### Calculated maximum atomic spin moment, change in volume per atom, distance to the site's neighbours and gap between filled and empty levels of boron-doped crystals that contain oxygen

In this table you will find 6 boron-doped crystals that contain oxygen. I computed their maximum atomic spin moment, change in volume per atom, distance to the site's neighbours and gap between filled and empty levels with PBE, running GPAW 26.7.0.

```
crystal    crystal structure                                                            defect  max. spin moment of an atom (μB)  change in volume (%)  mean distance to neighbours (Å)  gap between filled and empty levels (eV)
SiGeO4                   I-4                                         B-doped, cell of 30 atoms                               0.1                -4.319                           1.4683                                      0.00
HfSiO4                 I-4m2  B-doped, +1% biaxial strain in the (001) plane, cell of 24 atoms                               0.1                -3.744                           1.4668                                      0.00
YNbSi2O8                 I-4                                         B-doped, cell of 24 atoms                               0.1                -2.090                           1.5138                                      0.00
SiO2                      C2                                         B-doped, cell of 24 atoms                               0.1                -7.667                           1.4721                                      0.05
TiSi2SnO8               Immm                                         B-doped, cell of 36 atoms                               0.4                 2.573                           1.9343                                      0.25
GeO2                P4_12_12                                         B-doped, cell of 24 atoms                               0.2                -5.051                           1.4723                                      0.34
```

Where the gap between filled and empty levels is larger, the maximum atomic spin moment is mostly larger as well. Not every pair fits. For B-doped GeO2 and B-doped TiSi2SnO8 the gap between filled and empty levels is 0.34 eV and 0.25 eV, the maximum atomic spin moment 0.2 μB and 0.4 μB, so B-doped GeO2 has the smaller maximum atomic spin moment in spite of its larger gap between filled and empty levels.